I calculated the ionisation energy, minimum direct gap and mean nearest-neighbour distance of 15 films with (11-20) faces that contain fluorine with PBE, using GPAW 26.7.0, and collected the results in the table below.

| crystal | crystal structure | film | ionisation energy (eV) | minimum direct gap (eV) | mean nearest-neighbour distance (Å) |
|---|---|---|---|---|---|
| BaSnF6(11-20) | R-3 | 7.6 Å | 9.33 | 5.306 | 2.09 |
| BaGeF6(11-20) | R-3m | 7.5 Å | 9.08 | 5.732 | 1.96 |
| NaYF4(11-20) | R-3m | 3.9 Å | 8.36 | 6.694 | 2.17 |
| PbClF(11-20) | P6_3/mmc | 8.5 Å | 6.84 | 3.842 | 2.51 |
| YAgF4(11-20) | R-3m | 6.0 Å | 6.76 | 2.559 | 2.20 |
| BaCaF4(11-20) | R-3m | 8.4 Å | 6.46 | 5.519 | 2.38 |
| BaSrF4(11-20) | R-3m | 8.6 Å | 6.45 | 5.485 | 2.51 |
| Sr2ClF3(11-20) | R3m | 8.3 Å | 6.40 | 4.983 | 2.46 |
| CsNaF2(11-20) | R-3m | 7.6 Å | 5.63 | 4.696 | 2.39 |
| BaCeO2F2(11-20) | R3m | 4.1 Å | 5.16 | 2.151 | 2.26 |
| Cs2IF(11-20) | R-3m | 4.8 Å | 5.12 | 3.586 | 3.06 |
| Pb2PF(11-20) | R-3m | 8.3 Å | 4.03 | 0.424 | 2.51 |
| Sr4BrN2F(11-20) | – | 8 Å, Br at the surface | 2.77 | 0.753 | 2.50 |
| Sr4N2ClF(11-20) | – | 8 Å, Cl at the surface | 2.49 | 0.711 | 2.50 |
| Sr2NF(11-20) | – | 8 Å, F at the surface | 2.41 | 0.558 | 2.45 |

In this table BaSnF6(11-20) reaches the highest ionisation energy, 9.33 eV, while Sr2NF(11-20) has the lowest ionisation energy, 2.41 eV. Most crystals with a higher ionisation energy also come out with a larger minimum direct gap. Against this tendency, the minimum direct gap of PbClF(11-20) (3.842 eV) is smaller than that of BaSrF4(11-20) (5.485 eV), although PbClF(11-20) has a higher ionisation energy (6.84 eV against 6.45 eV). The tendency likewise fails for YAgF4(11-20) against Sr2ClF3(11-20). The ionisation energy is higher for YAgF4(11-20) (6.76 eV) than for Sr2ClF3(11-20) (6.40 eV), while the minimum direct gap is smaller for YAgF4(11-20) (2.559 eV) than for Sr2ClF3(11-20) (4.983 eV). I split the table into the 3 crystals that contain nitrogen and the others. The mean ionisation energy is 2.56 eV for the first group and 6.63 eV for the second.